# Comparing change in volume per atom, maximum atomic spin moment and distance to the site's neighbours in arsenic-doped crystals

Here we have 18 arsenic-doped crystals, and for each one the table lists the change in volume per atom, maximum atomic spin moment and distance to the site's neighbours, all calculated with HSE06 in the unnamed plane-wave code.

```
crystal   crystal structure                      defect  change in volume (%)  max. spin moment of an atom (μB)  mean distance to neighbours (Å)
HfNb3O6                 R-3  As-doped, cell of 40 atoms                 2.258                             0.206                           2.5107
BiSeO                I4/mmm  As-doped, cell of 30 atoms                 0.103                             0.207                           2.3131
BeO                P4_2/mnm  As-doped, cell of 32 atoms                 7.913                             0.262                           2.0519
AlAgTe2               I-42d  As-doped, cell of 32 atoms                -1.488                             0.302                           2.5288
PbTiO3                 P4mm  As-doped, cell of 30 atoms                 7.243                             0.330                           2.3788
ZrSiO4             I4_1/amd  As-doped, cell of 48 atoms                 3.562                             0.335                           2.1332
TiZnO3                  R3c  As-doped, cell of 40 atoms                 5.726                             0.351                           2.4165
Li2O                   Pnma  As-doped, cell of 48 atoms                 9.750                             0.361                           2.3972
MgTe                    R3m  As-doped, cell of 42 atoms                -0.687                             0.419                           2.6949
TiO2               I4_1/amd  As-doped, cell of 30 atoms                 6.409                             0.419                           2.4307
Ga2S3                    Cc  As-doped, cell of 40 atoms                 1.120                             0.431                           2.4379
Ga2Te3               I4_1md  As-doped, cell of 30 atoms                -0.453                             0.455                           2.4599
Ba2ZrO4              I4/mmm  As-doped, cell of 35 atoms                 6.017                             0.470                           2.5926
Ca2SnO4                Pbam  As-doped, cell of 28 atoms                 6.518                             0.492                           2.6591
SrRuP2O8               C2/m  As-doped, cell of 36 atoms                 1.325                             1.301                           1.6835
Ca2NiN2              I4/mmm  As-doped, cell of 30 atoms                 5.613                             1.338                           2.1445
Ni2SiO4              spinel  As-doped, cell of 56 atoms                 1.569                             1.744                           1.8362
BiFeO3                  R3c  As-doped, cell of 40 atoms                 3.647                             4.088                           2.1928
```

Sorting these crystals by distance to the site's neighbours tells us nothing clear about their change in volume per atom.